Calculations with PBEsol+U in Quantum ESPRESSO 7.5 give the mean nearest-neighbour distance and density of the 9 crystals of two elements shown in the table.

| crystal | mean nearest-neighbour distance (Å) | density (g/cm³) |
|---|---|---|
| GeO2 (P3_121) | 1.75 | 4.275 |
| TiO2 (P3_121) | 1.82 | 2.213 |
| TiO2 (P4_2/nmc) | 1.90 | 4.557 |
| Cu3N (ReO3 type) | 1.90 | 6.181 |
| TiO2 (I4_1/amd) | 1.94 | 3.852 |
| ZnO (wurtzite) | 1.97 | 5.694 |
| ZnO (zinc blende) | 1.98 | 5.659 |
| HfO2 (I4_1/amd) | 2.06 | 8.374 |
| HfO2 (P4_2/nmc) | 2.07 | 10.693 |

Reading down the mean nearest-neighbour distance column, the largest value is that of HfO2 (P4_2/nmc), 2.07 Å, and the smallest value is that of GeO2, 1.75 Å. As a rule, though not without exception, a crystal with a higher density also has a larger mean nearest-neighbour distance. The trend does not hold for every pair. Cu3N has the higher density (6.181 g/cm³ against 5.659 g/cm³), yet its mean nearest-neighbour distance is smaller than that of ZnO (zinc blende) (1.90 Å against 1.98 Å).